## Crystals that contain calcium: Poisson's ratio and maximum zone-centre phonon frequency without LO shift

For 12 crystals that contain calcium, the Poisson's ratio and maximum zone-centre phonon frequency without LO shift were computed at the PET-OMat-S+D3(BJ) level with UPET 0.3.1. The results are collected in the table.

```
crystal               structure  Poisson's ratio  max. phonon at Γ, no LO shift (cm⁻¹)
CaLiH3         cubic perovskite             0.08                               1314.58
Sr2CaGa3Sn3H3                R3             0.22                               1241.78
Sr2CaGa3Si3H3                R3             0.18                               1139.04
CaH2                   fluorite             0.20                                987.06
Ca6GeO8                   Fm-3m             0.23                                513.60
CaLiSb                   P4/nmm             0.20                                396.47
BaCa2AsP                   P4mm             0.37                                325.29
Ca6SeS5                   P-62m             0.23                                306.90
Ca3BiCl3                  Pm-3m             0.25                                253.46
CaCdBr4                    P2/m             0.28                                224.22
Cs5SrCaP3                 I-4m2             0.28                                212.37
CaCdI4                     P2/m             0.28                                202.38
```

Among the crystals listed, CaLiH3 has the highest maximum zone-centre phonon frequency without LO shift, at 1314.58 cm⁻¹, and CaCdI4 the lowest, at 202.38 cm⁻¹. The Poisson's ratio is mostly lower where the maximum zone-centre phonon frequency without LO shift is higher.

An exception is formed by BaCa2AsP and Ca3BiCl3: the maximum zone-centre phonon frequency without LO shift of BaCa2AsP (325.29 cm⁻¹) is higher than that of Ca3BiCl3 (253.46 cm⁻¹), yet its Poisson's ratio (0.37) is higher than that of Ca3BiCl3 (0.25). The 4 crystals that contain hydrogen have a mean maximum zone-centre phonon frequency without LO shift of 1170.62 cm⁻¹, the others one of 304.34 cm⁻¹.